Below we give the mean nearest-neighbour distance, maximum zone-centre phonon frequency without LO shift and longitudinal speed of sound for 8 crystals that contain scandium, as calculated with SevenNet-l3i5 in SevenNet. We derive the mean atomic mass from each formula, independently of the calculations.

| crystal | structure | mean atomic mass (u) | mean nearest-neighbour distance (Å) | max. phonon at Γ, no LO shift (cm⁻¹) | longitudinal speed of sound (km/s) |
|---|---|---|---|---|---|
| YScAl2O6 | P2_1/c | 28.4 | 1.85 | 810 | 7.4 |
| ScAlP2 | P4/mmm | 33.5 | 2.59 | 319 | 6.7 |
| YScN2 | P4/mmm | 40.5 | 2.37 | 506 | 8.1 |
| YScGaN3 | Cm | 40.9 | 2.06 | 649 | 6.3 |
| Sc2AlBiO6 | R3 | 42.2 | 2.02 | 646 | 6.3 |
| Sc2Hf2O7 | Fd-3m | 50.8 | 2.10 | 795 | 6.3 |
| LiScTaS4 | P2/m | 51.6 | 2.51 | 344 | 4.0 |
| ScIn5N6 | R3 | 58.6 | 2.16 | 550 | 5.5 |

The highest longitudinal speed of sound belongs to YScN2 (8.1 km/s) and the lowest longitudinal speed of sound to LiScTaS4 (4.0 km/s). The longitudinal speed of sound and the mean atomic mass run in opposite directions: where the longitudinal speed of sound is higher, the mean atomic mass is usually lower. One exception is YScN2: its longitudinal speed of sound is higher than that of YScAl2O6 (8.1 km/s against 7.4 km/s), yet its mean atomic mass is higher (40.5 u against 28.4 u). Averaged over the 3 crystals that contain yttrium, the longitudinal speed of sound is 7.3 km/s. The other crystals give a mean of 5.8 km/s.